**Computed volume per atom, density and maximum zone-centre phonon frequency without LO shift across crystals of space group Imm2**

For 9 crystals of space group Imm2, we calculated volume per atom, density and maximum zone-centre phonon frequency without LO shift with SevenNet-0, using SevenNet 0.13.0. The results are given in the following table. The results here do not indicate whether every crystal listed can be made. Several may exist only on paper.

```
crystal     volume per atom (Å³)  density (g/cm³)  max. phonon at Γ, no LO shift (cm⁻¹)
HfSiGeSnO8                10.689            6.808                                 828.5
Ti2NbSnO8                 11.620            5.184                                 653.4
AlBi3O6                   14.836            8.393                                 621.1
NbCrO4                    18.649            3.100                                 862.0
GaIn2As2N                 22.450            5.710                                 381.7
Al3SbAsP                  24.322            3.511                                 376.8
Ga3SbAsP                  24.372            4.960                                 311.2
Ga2InAs3                  25.641            5.170                                 215.1
In3SbAsP                  30.593            5.176                                 273.8
```

Of all entries, Ga2InAs3 shows the lowest maximum zone-centre phonon frequency without LO shift, 215.1 cm⁻¹, and NbCrO4 the highest, 862.0 cm⁻¹. There is a general tendency for the volume per atom to be smaller in crystals whose maximum zone-centre phonon frequency without LO shift is higher.

Against this trend, NbCrO4 has a higher maximum zone-centre phonon frequency without LO shift than Ti2NbSnO8 (862.0 cm⁻¹ versus 653.4 cm⁻¹), and still the volume per atom of NbCrO4 is larger: 18.649 Å³ against 11.620 Å³. The mean maximum zone-centre phonon frequency without LO shift is 311.7 cm⁻¹ for the crystals outside the group of 4 that contain oxygen, and 741.2 cm⁻¹ within that group.